### Crystals that contain selenium: calculated minimum direct gaps

Using LAK as implemented in VASP 6.6.1, we computed the minimum direct gaps of 14 crystals that contain selenium. The table below summarizes these values. The crystal structures used here had been relaxed beforehand with a different method, r2SCAN+rVV10. The mean atomic mass listed here is fixed by the formula and is therefore not an outcome of the calculations.

```
crystal	mean atomic mass (u)	minimum direct gap (eV)
Se2C (Pbcn)	56.7	2.320
Se2C (Pnma)	56.7	2.381
Se2C (Cmce)	56.7	2.263
Se2C (Pa-3)	56.7	2.704
GeSeS (P6_3mc)	61.2	0.935
SnSeS (P6_3mc)	76.6	1.638
Ge2Sn2Se3S (Pm)	81.5	1.321
WMo3Se8 (Imm2)	92.0	1.441
Mo2TeSe3 (P3m1)	92.7	1.014
PtSeS (P6_3mc)	102.0	1.195
CdPbSeS (R3m)	107.7	2.025
SnSb2Te2Se2 (R3m)	110.8	0.280
W2TeSe3 (P3m1)	122.0	1.122
Sn3Sb6Te11Se (Cm)	122.3	0.428
```

There is a broad tendency for the mean atomic mass to be lower in crystals whose minimum direct gap is larger. The trend does not hold for CdPbSeS and GeSeS. Although the minimum direct gap of CdPbSeS, 2.025 eV, is larger than that of GeSeS, 0.935 eV, its mean atomic mass is higher, at 107.7 u against 61.2 u. The 4 crystals that contain carbon have a mean minimum direct gap of 2.417 eV, while the others average 1.140 eV.